Computed mean nearest-neighbour distance and maximum atomic spin moment for a set of crystals that contain nickel

This step of the workflow collects the mean nearest-neighbour distance and maximum atomic spin moment of 9 crystals that contain nickel, each calculated with TPSS using VASP.

<table>
<tr><th>crystal</th><th>structure</th><th>mean nearest-neighbour distance (Å)</th><th>max. spin moment of an atom (μB)</th></tr>
<tr><td>MnCoNiPt</td><td>Pmmm</td><td>2.5758</td><td>3.184</td></tr>
<tr><td>CoNi4PdPt2</td><td>Pmmm</td><td>2.5400</td><td>1.904</td></tr>
<tr><td>FeNiSb</td><td>P-62m</td><td>2.5198</td><td>2.256</td></tr>
<tr><td>MnGaNi2</td><td>I4/mmm</td><td>2.5113</td><td>3.267</td></tr>
<tr><td>NiPt2</td><td>fluorite</td><td>2.4776</td><td>0.939</td></tr>
<tr><td>Mn2CoNi</td><td>P4/mmm</td><td>2.4748</td><td>3.253</td></tr>
<tr><td>Y3Ni13B2</td><td>P6/mmm</td><td>2.3133</td><td>0.269</td></tr>
<tr><td>MnNiP</td><td>P-62m</td><td>2.2491</td><td>2.409</td></tr>
<tr><td>FeCo2NiB2</td><td>Fmm2</td><td>2.1141</td><td>2.122</td></tr>
</table>

The two ends of the maximum atomic spin moment column are MnGaNi2, whose value of 3.267 μB is the largest, and Y3Ni13B2, whose value of 0.269 μB is the smallest. Knowing the mean nearest-neighbour distance of a crystal in this set says little about its maximum atomic spin moment. If only the 4 crystals that contain manganese are considered, the mean maximum atomic spin moment is 3.028 μB. The remaining crystals give a mean of 1.498 μB. Calculations of this kind do not show whether all of these crystals can be made, and some of them exist only on paper.